## Computed band gap, mean nearest-neighbour distance and density of crystals of space group C2/m that contain oxygen

For 18 crystals of space group C2/m that contain oxygen, the band gap, mean nearest-neighbour distance and density given below were calculated with PBE+D3(BJ) using VASP 6.6.1.

```
crystal    band gap (eV)  mean nearest-neighbour distance (Å)  density (g/cm³)
HfTaSi2O8          0.000                                1.781              6.1
CrNiO4             0.000                                1.898              4.6
HfWSi2O8           0.000                                1.775              6.2
LiO8               0.000                                1.344              2.4
Sb2Te2O            0.000                                2.529              6.5
NiPtO4             0.395                                1.926              7.8
HgSiO3             0.698                                1.769              7.1
CuPH2O2            1.064                                1.573              3.1
Hg6Si2O7           1.321                                1.858              8.8
V2O5               1.359                                1.809              3.7
In2Ge2O7           1.797                                1.849              5.5
SeO3               2.110                                1.841              4.3
SrBi2O4            2.439                                2.150              7.5
ZrHfSi2O8          2.695                                1.787              5.0
TiZnO3             2.908                                1.917              4.7
MgZnH4O4           3.028                                1.199              3.3
ZrHfO4             4.170                                2.101              6.6
LiPH2O2            5.204                                1.536              1.7
```

The table shows no clear relation between the density and the band gap. Sb2Te2O and ZrHfO4 have nearly the same density (6.5 g/cm³ and 6.6 g/cm³) but clearly different values of the band gap, at 0.000 eV and 4.170 eV.

The results say nothing about whether all of these crystals can be produced, and some are purely hypothetical.